The numbers in this table are calculated, not measured: ionisation energy, minimum direct gap and surface energy for 9 films with (11-20) faces, from PBE runs in VASP 6.6.1.

| crystal | crystal structure | film | ionisation energy (eV) | minimum direct gap (eV) | surface energy (J/m²) |
|---|---|---|---|---|---|
| YAl2InN4(11-20) | P3m1 | 8.5 Å | 4.36 | 1.310 | 0.9 |
| CaCd2As2(11-20) | P-3m1 | 6.7 Å | 4.40 | 0.199 | 0.6 |
| MgSnTeC(11-20) | R3m | 7.8 Å | 4.54 | 0.368 | 0.4 |
| SnPbTe2(11-20) | R-3m | 4.6 Å | 4.59 | 1.002 | 0.2 |
| Al3Ga2Sb4As(11-20) | R3m | 6.5 Å | 4.86 | 0.292 | 0.5 |
| Mg2PBr(11-20) | R3m | 8.5 Å | 5.22 | 1.258 | 0.3 |
| GaInSe3(11-20) | R3c | 6.8 Å | 5.75 | 0.742 | 0.1 |
| MgZnSeS(11-20) | P3m1 | 10.1 Å | 6.03 | 2.442 | 0.3 |
| BaGeF6(11-20) | R-3m | 7.5 Å | 9.10 | 5.735 | 0.2 |

The surface energy runs from 0.1 J/m² for GaInSe3(11-20) up to 0.9 J/m² for YAl2InN4(11-20). There is a general tendency for a higher ionisation energy to come with a lower surface energy. Mg2PBr(11-20) and SnPbTe2(11-20) don't fit this. The ionisation energy of Mg2PBr(11-20) is higher (5.22 eV vs. 4.59 eV), but its surface energy of 0.3 J/m² is higher than the 0.2 J/m² of SnPbTe2(11-20).